Band gap and volume per atom of crystals that contain oxygen

The data set contains 15 crystals that contain oxygen. For each, the band gap and volume per atom were calculated with PBE, using VASP.

\begin{tabular}{lrrr}
\hline
crystal & structure & band gap (eV) & volume per atom (Å³) \\
\hline
KNbO3 & R-3 & 3.96 & 15.683 \\
RbGaSiO4 & P6\_3 & 3.87 & 16.102 \\
Ba3Nb2PbO9 & P6\_3/mmc & 2.82 & 17.195 \\
TlIO4 & F-43m & 2.62 & 24.701 \\
ZrSn3O8 & Fmm2 & 2.56 & 30.818 \\
Rb2KCr2AgO8 & P-3m1 & 2.43 & 17.643 \\
Li3VTe4O12 & P1 & 1.94 & 14.354 \\
InAg2AsO4 & I-42m & 1.46 & 16.881 \\
Bi3SbAsClO4 & Cm & 0.96 & 19.652 \\
ZnGaTlO4 & R3m & 0.33 & 12.797 \\
VIr3O8 & Cmmm & 0.00 & 10.752 \\
Zn6Cu2CO & P4/mmm & 0.00 & 14.188 \\
HgGeO3 & R32 & 0.00 & 12.270 \\
TlW3O9 & P6mm & 0.00 & 14.338 \\
CrSe2O6 & P2\_1/c & 0.00 & 15.069 \\
\hline
\end{tabular}

ZrSn3O8 shows the largest volume per atom in the set, 30.818 Å³, while VIr3O8 shows the smallest, 10.752 Å³. A larger volume per atom goes, for most of the crystals, with a larger band gap. Bi3SbAsClO4 and KNbO3 run against the tendency: with a volume per atom of 19.652 Å³ against 15.683 Å³, Bi3SbAsClO4 has the larger volume per atom, whereas its band gap, 0.96 eV against 3.96 eV, is smaller. A further exception concerns ZrSn3O8 and RbGaSiO4. ZrSn3O8 has the larger volume per atom (30.818 Å³ against 16.102 Å³), yet its band gap is smaller (2.56 eV against 3.87 eV). Li3VTe4O12 and TlW3O9 differ little in the volume per atom, at 14.354 Å³ and 14.338 Å³, but their band gap, 1.94 eV and 0.00 eV, is distinctly different.

As is usual for PBE, the volumes here are expected to be slightly larger than measured, and the densities slightly lower.